### Electron affinity, ionisation energy and band gap of films with (11-20) faces that contain sulfur

The table below gives the calculated electron affinity, ionisation energy and band gap of 7 films with (11-20) faces that contain sulfur, obtained with PBE in CP2K. Before the calculations, the structures were relaxed using r2SCAN.

```
crystal	crystal structure	film	electron affinity (eV)	ionisation energy (eV)	band gap (eV)
Cd2HgTeS2(11-20)	P3m1	6.4 Å	3.9	5.397	1.5
CdPbSeS(11-20)	P3m1	6.1 Å	3.7	4.858	1.1
MgCdS2(11-20)	P3m1	6.1 Å	3.7	6.266	2.6
Hg5Te2S3(11-20)	R3m	4.4 Å	3.6	5.197	1.6
KYS2(11-20)	R-3m	6.1 Å	2.5	4.271	1.8
BaNa2S2(11-20)	P-3m1	6.8 Å	2.2	4.135	1.9
CsLiS(11-20)	P6_3/mmc	8.5 Å	1.5	3.564	2.1
```

Crystals with a larger electron affinity tend to have a higher ionisation energy as well. Compare Cd2HgTeS2(11-20) and MgCdS2(11-20): 3.9 eV against 3.7 eV for the electron affinity, but 5.397 eV against 6.266 eV for the ionisation energy, so the ionisation energy of Cd2HgTeS2(11-20) is lower despite its larger electron affinity. The electron affinity ranges from 1.5 eV for CsLiS(11-20) to 3.9 eV for Cd2HgTeS2(11-20).